This entry collects the outward shift of the neighbours and maximum shift of a host atom of 14 point defects in crystals that contain oxygen. The values are results of r2SCAN calculations performed with VASP.

| crystal | crystal structure | defect | mean outward shift of neighbours (Å) | max. shift of a host atom (Å) |
|---|---|---|---|---|
| Si3GeO8 | C2 | Ge-on-Si antisite (site 1 of 2), cell of 24 atoms | 0.12 | 0.156 |
| NaCrO2 | R-3m | Cr vacancy, cell of 27 atoms | 0.22 | 0.243 |
| SiGeO4 | P-42_1m | Si-on-Ge antisite, cell of 24 atoms | -0.07 | 0.082 |
| MgZnO2 | P3m1 | Zn vacancy, cell of 35 atoms | 0.24 | 0.388 |
| LiNbO2 | P6_3/mmc | Nb vacancy, cell of 31 atoms | 0.05 | 0.111 |
| ZrHfGe2O8 | I-4 | Hf-on-Ge antisite (site 2 of 2), cell of 24 atoms | 0.18 | 0.180 |
| TaNbO5 | Immm | O vacancy (next to 2 Nb), cell of 27 atoms | 0.25 | 0.260 |
| Ba3HfPb2O9 | P4/mmm | O vacancy (site 4 of 4), cell of 29 atoms | 0.15 | 0.583 |
| AgCNO | R3m | N vacancy, cell of 31 atoms | -0.78 | 0.780 |
| La2O3 | P-3m1 | La vacancy, cell of 29 atoms | 0.33 | 0.936 |
| BaSr7Ti8O24 | Pm-3m | O vacancy (site 1 of 2), cell of 39 atoms | 0.08 | 0.195 |
| HfSn3O8 | Pmmm | Sn vacancy (site 3 of 3), cell of 23 atoms | 0.12 | 0.152 |
| Ta2O5 | C2/c | Ta vacancy, cell of 27 atoms | -0.25 | 1.734 |
| Y2Ti2O7 | Fd-3m | O vacancy (next to 4 Y), cell of 43 atoms | -0.01 | 0.051 |

Of the crystals in the table, the La vacancy in La2O3 has the largest outward shift of the neighbours, at 0.33 Å, and the N vacancy in AgCNO the smallest, at -0.78 Å. The outward shift of the neighbours and the maximum shift of a host atom do not appear to be related in any systematic way here.